The following table summarizes calculated transverse speed of sound, density and elastic constant C44 for 11 crystals of space group P-3m1. The calculations employed PBEsol as implemented in VASP.

| crystal | transverse speed of sound (km/s) | density (g/cm³) | C44 (GPa) |
|---|---|---|---|
| TaVC2 | 4.205 | 10.22 | 171 |
| Hf2TeN2 | 2.687 | 10.69 | 86 |
| Sn3SeS2 | 2.420 | 5.63 | 52 |
| Sn3Te2Se | 2.172 | 6.50 | 51 |
| SnPb2SeS2 | 2.113 | 7.23 | 51 |
| Ga3Pt2 | 1.915 | 12.23 | 49 |
| BaLi2S2 | 2.881 | 3.26 | 32 |
| Sr2CaTe3 | 2.176 | 4.80 | 31 |
| LiSbTe2 | 1.914 | 5.81 | 24 |
| Y3Mg2Zn | 2.437 | 4.25 | 21 |
| K3NaS2O8 | 2.774 | 2.72 | 18 |

The highest density in the table, 12.23 g/cm³, belongs to Ga3Pt2, and the lowest, 2.72 g/cm³, to K3NaS2O8. Crystals with a higher density tend to have a higher elastic constant C44. A counterexample is given by Ga3Pt2 and Sn3SeS2. With a density of 12.23 g/cm³, Ga3Pt2 exceeds Sn3SeS2 (5.63 g/cm³) in this respect, but its elastic constant C44, 49 GPa, is lower than the 52 GPa found for Sn3SeS2. The 4 crystals that contain sulfur have a mean density of 4.71 g/cm³, compared with 7.79 g/cm³ for the remaining entries.